**Crystals of space group Cmmm, calculated band gaps**

Logged here are 14 crystals of space group Cmmm with their band gaps, computed at the HSE06 level using VASP 6.6.1. The crystal structures had been relaxed beforehand with PBEsol. The mean atomic mass given in the table is simply taken from the formula of each crystal.

| crystal | band gap (eV) | mean atomic mass (u) |
|---|---|---|
| LuTaO4 | 4.25 | 69.99 |
| W2MoS6O3 | 0.00 | 58.67 |
| NbVSe2O2 | 0.00 | 55.63 |
| CrW2S6O3 | 0.00 | 55.00 |
| Zr3HfO8 | 5.35 | 48.35 |
| La3Al2RuO9 | 0.00 | 47.72 |
| TaPO4 | 0.00 | 45.99 |
| TaAlO4 | 3.41 | 45.32 |
| ZrTi3N4 | 0.00 | 36.36 |
| CaZnO2 | 3.32 | 34.36 |
| Si2GeSnO8 | 4.45 | 31.29 |
| TiSi3O8 | 3.57 | 21.68 |
| TiCO4 | 1.04 | 20.65 |
| TiC3O8 | 2.00 | 17.66 |

No obvious pattern links the band gap of these crystals to their mean atomic mass.